Data on band gap and ionisation energy for sheets that contain sulfur

Calculations with rev-vdW-DF2 in VASP give the band gap and ionisation energy of 16 sheets that contain sulfur, collected in the table. The crystal structures were relaxed beforehand with PBE+D3(BJ).

```
crystal                     form  band gap (eV)  ionisation energy (eV)
SnS2                    3 layers           1.42                    6.84
ZrSnS4              single layer           0.24                    6.68
Bi2S3               single layer           1.11                    6.59
ZrS2       turned 180°, S over S           0.92                    6.54
GaS                 single layer           2.50                    6.48
Hf3TiS8             single layer           0.58                    6.35
Mo2SeS3             single layer           1.70                    5.93
MoS2       turned 180°, S over S           1.51                    5.89
Sb2S3                   2 layers           0.54                    5.84
MoSeS               single layer           1.68                    5.77
W2SeS3              single layer           1.82                    5.72
ZrHf3Se7S               2 layers           0.38                    5.69
WMoSe2S2            single layer           1.73                    5.67
WS2                     2 layers           1.35                    5.49
ReSeS                   2 layers           1.26                    5.43
WTeS                    2 layers           0.94                    4.86
```

The ionisation energy spans from 4.86 eV for WTeS to 6.84 eV for SnS2. The ionisation energy and the band gap show no clear relation in this table.